Net spin moment per atom, density of states near the Fermi level and Fermi velocity of crystals that contain manganese

The table below lists the net spin moment per atom, density of states near the Fermi level and Fermi velocity of 9 crystals that contain manganese, calculated with r2SCAN in VASP. The crystal structures were relaxed beforehand with another method, PBEsol.

```
crystal,net moment per atom (μB),DOS within 0.2 eV of the Fermi level (states/eV per atom),mean Fermi velocity (×10⁵ m/s)
MnFe2Pd (P3m1),2.333,0.872,2.8
MnNi2Pd (R3m),1.358,0.909,3.2
MnFe2Co (Immm),2.401,0.757,3.4
Mn3Ga (I4/mmm),0.469,0.544,3.5
NbMnC2 (Amm2),0.637,0.577,3.8
MnN (wurtzite),1.077,0.504,4.1
LaMnGa2 (P4/mmm),0.885,0.454,4.5
MnAlNi2 (Heusler),1.157,0.640,4.6
LaMnAg2 (P4/mmm),1.087,0.594,4.7
```

Compare the density of states near the Fermi level and net spin moment per atom columns: a higher density of states near the Fermi level tends to go with a larger net spin moment per atom. Not every pair follows this. For MnNi2Pd and MnFe2Co the density of states near the Fermi level is 0.909 states/eV per atom and 0.757 states/eV per atom, and the net spin moment per atom is 1.358 μB and 2.401 μB, so MnNi2Pd has the higher density of states near the Fermi level but the smaller net spin moment per atom. Among these crystals, Mn3Ga has the smallest net spin moment per atom (0.469 μB) and MnFe2Co the largest (2.401 μB).